### Distance to the site's neighbours and change in volume per atom of point defects in crystals that contain selenium

This table covers 10 point defects in crystals that contain selenium. Its columns give the distance to the site's neighbours and change in volume per atom, computed with CHGNet 0.3.0 using the chgnet package.

```
crystal,crystal structure,defect,mean distance to neighbours (Å),change in volume (%)
Cd2SnSe3,P-3m1,"Ga-doped, cell of 24 atoms",2.80,-2.18
Cu2ZnSnSe4,I-4,"V-doped, cell of 32 atoms",2.41,-1.94
CdPbSe2,P6_3mc,"Sn-doped, cell of 32 atoms",2.66,-0.96
ZnCd2Te2Se,Imm2,"Cu-doped, cell of 30 atoms",2.55,-0.90
PdSe2,Pa-3,"Cu-doped, cell of 24 atoms",2.61,-0.11
CdSe,wurtzite,"In-doped, cell of 36 atoms",2.66,0.14
Mg3HgSe2S2,P3m1,25% As,2.62,0.40
Mg5SeS4,I-4m2,12.5% P,2.56,0.81
Cd6SeS5,P3m1,6.67% As,2.65,1.04
Cr4AlCuSe8,F-43m,12.5% I,2.78,4.61
```

For these crystals, the change in volume per atom and the distance to the site's neighbours show no clear link. In the table, Ga-doped Cd2SnSe3 has the largest distance to the site's neighbours. That value is 2.80 Å. At the other end sits V-doped Cu2ZnSnSe4, with 2.41 Å.